Table of ionisation energy, electron affinity and minimum direct gap for films that contain potassium

Calculated values of ionisation energy, electron affinity and minimum direct gap for 20 films that contain potassium follow. Method: HSE06@PBE, program: GPAW. The crystal structures had been relaxed with PBE before these calculations.

| crystal | crystal structure | film | ionisation energy (eV) | electron affinity (eV) | minimum direct gap (eV) |
|---|---|---|---|---|---|
| KAlF4(100) | I-4m2 | 14.6 Å | 10.8 | 2.40 | 8.4 |
| RbKGeF6(11-20) | P3m1 | 5.9 Å | 9.4 | 1.71 | 7.7 |
| K2PdCl6(111) | Fm-3m | 5.7 Å | 7.9 | 5.17 | 2.7 |
| KF(001) | rock salt | 10.8 Å | 7.8 | 0.68 | 7.1 |
| K2PtF6(10-10) | P-3m1 | 10.2 Å | 7.4 | 2.75 | 4.7 |
| K2NaCl3(110) | I4/mmm | 12.4 Å | 7.3 | 1.20 | 6.1 |
| RbKCl2(110) | P4/mmm | 13.1 Å | 7.1 | 1.08 | 6.0 |
| K3BrCl2(11-20) | P-6m2 | 8.9 Å | 6.8 | 1.51 | 5.3 |
| KNa2I3(001) | – | 11 Å, Na at the surface | 6.8 | 2.54 | 4.2 |
| KI(001) | – | 11 Å, K at the surface | 6.4 | 1.58 | 4.8 |
| Rb2KI3(001) | – | 11 Å, Rb at the surface | 6.2 | 1.37 | 4.8 |
| KSbSe2(001) | P2/c | 6.3 Å | 5.3 | 3.59 | 1.7 |
| KInTe2(101) | I4/mcm | 11.3 Å | 5.3 | 3.30 | 2.1 |
| KSbS2(001) | C2/c | 11.9 Å | 5.2 | 3.08 | 2.2 |
| KYS2(11-20) | R-3m | 10.1 Å | 5.1 | 1.92 | 3.2 |
| KNaTe(001) | Pnma | 14.1 Å | 4.1 | 1.57 | 2.5 |
| K4Na2Te3(110) | – | 8 Å, K at the surface | 4.1 | 1.60 | 2.5 |
| KMgAs(100) | P4/nmm | 6.9 Å | 4.0 | 2.87 | 1.3 |
| K3P(0001) | P6_3/mmc | 15.2 Å | 2.5 | 1.75 | 0.9 |
| K2NaAlAs2(010) | Ibam | 15.1 Å | 2.4 | 1.09 | 1.5 |

KAlF4(100) has the largest minimum direct gap in the table, 8.4 eV, and K3P(0001) the smallest, 0.9 eV. The minimum direct gap and the ionisation energy tend to increase together across the table.

The trend breaks for K3BrCl2(11-20) and K2PdCl6(111). Although the minimum direct gap of K3BrCl2(11-20) is larger, at 5.3 eV against 2.7 eV, its ionisation energy of 6.8 eV is lower than the 7.9 eV of K2PdCl6(111). Mean minimum direct gap: 7.0 eV for the 4 entries that contain fluorine, 3.2 eV for the rest.